## Crystals that contain selenium: mean nearest-neighbour distance, maximum zone-centre phonon frequency without LO shift, minimum optical phonon frequency and minimum direct gap

For 14 crystals that contain selenium, the mean nearest-neighbour distance, maximum zone-centre phonon frequency without LO shift, minimum optical phonon frequency and minimum direct gap were calculated with HSE06. The calculations were done in the unnamed code. The table shows the results.

```
crystal	mean nearest-neighbour distance (Å)	max. phonon at Γ, no LO shift (cm⁻¹)	min. optical phonon at Γ (cm⁻¹)	minimum direct gap (eV)
Al2TeSeS (Cc)	2.3723	462.27	51.76	3.57
Li2ZnSiSe2S2 (C2)	2.2707	520.73	88.72	3.48
ScZnAsSe (R3m)	2.5077	273.29	44.92	2.65
Al2Au2SeS3 (C2)	2.3154	435.87	-29.94	2.59
GeSnSe4 (I-4)	2.3936	289.58	48.42	2.46
SrCuSeF (P4/nmm)	2.5061	296.61	63.27	2.42
SnSe2 (I-42d)	2.5411	246.69	41.85	2.32
In2Se3 (I4_1md)	2.5598	244.99	36.81	2.28
InAgGeSe4 (I-4)	2.4531	280.55	46.86	1.91
MgAg2GeSe4 (I-4)	2.4745	276.95	27.28	1.60
Ga2Cu2Se3S (C2)	2.3512	335.04	66.02	1.55
ZnInAsSe (R3m)	2.5107	234.70	49.76	0.95
CdSnPb2Se4 (R3m)	2.9760	161.31	29.77	0.66
ZnBiAsSe (R3m)	2.5637	230.56	29.81	0.63
```

In most cases, a larger minimum direct gap goes with a higher maximum zone-centre phonon frequency without LO shift. The trend does not hold for ScZnAsSe and Ga2Cu2Se3S. ScZnAsSe has a minimum direct gap of 2.65 eV, while Ga2Cu2Se3S has 1.55 eV. However, ScZnAsSe has a maximum zone-centre phonon frequency without LO shift of 273.29 cm⁻¹, which is lower than the 335.04 cm⁻¹ of Ga2Cu2Se3S. Of the crystals in the table, 4 contain sulfur. Their mean minimum direct gap is 2.80 eV. The mean minimum direct gap of all others is 1.79 eV. The table spans values of the minimum direct gap from 0.63 eV to 3.57 eV. The top value is found for Al2TeSeS. The bottom value is found for ZnBiAsSe.

The phonon frequencies are collected in the table. A frequency below zero in the table is really an imaginary frequency. It tells us that this form of the structure is not stable. Some of these crystals exist only on paper. Calculations like ours cannot show whether all of them can be made.